We ran PBEsol calculations in the unnamed plane-wave code for 13 crystals of four elements. The table shows the resulting mean nearest-neighbour distance and density. Note the difference: the mean atomic mass is not computed. It is fixed by the formula.

| crystal | structure | mean atomic mass (u) | mean nearest-neighbour distance (Å) | density (g/cm³) |
|---|---|---|---|---|
| Cs2Sn2I3Br3 | Cmmm | 112 | 3.1323 | 4.405 |
| PtPb3Te2Se2 | Pm | 154 | 2.7454 | 8.734 |
| AlGaIn2Sb4 | P3m1 | 102 | 2.7153 | 5.325 |
| AlCd2AgTe4 | Pmm2 | 109 | 2.6752 | 5.606 |
| Y2MnCo2Ni | Pmma | 68 | 2.6156 | 7.618 |
| ScGaCu2Se4 | I-4 | 70 | 2.4201 | 5.147 |
| HfTiWC | R3m | 106 | 2.3462 | 11.840 |
| Co2PtIrSi4 | Pm | 77 | 2.3151 | 9.881 |
| ZrTa2Nb3N6 | Amm2 | 68 | 2.1829 | 10.617 |
| Zr3Hf2AlN6 | C2 | 62 | 2.1529 | 9.185 |
| AlIn4SbN6 | P3m1 | 58 | 2.0967 | 6.345 |
| LiOsGe2O6 | Fm-3m | 44 | 2.0308 | 6.661 |
| ScAlGa2N4 | P3m1 | 33 | 1.9479 | 4.689 |

Crystals with a higher mean atomic mass tend to have a larger mean nearest-neighbour distance as well. The trend is not strict. For Co2PtIrSi4 the mean atomic mass is 77 u, for Y2MnCo2Ni it is 68 u. So Co2PtIrSi4 has the higher mean atomic mass. But the mean nearest-neighbour distance of Co2PtIrSi4 (2.3151 Å) is smaller than that of Y2MnCo2Ni (2.6156 Å). The mean nearest-neighbour distance is largest for Cs2Sn2I3Br3 (3.1323 Å) and smallest for ScAlGa2N4 (1.9479 Å).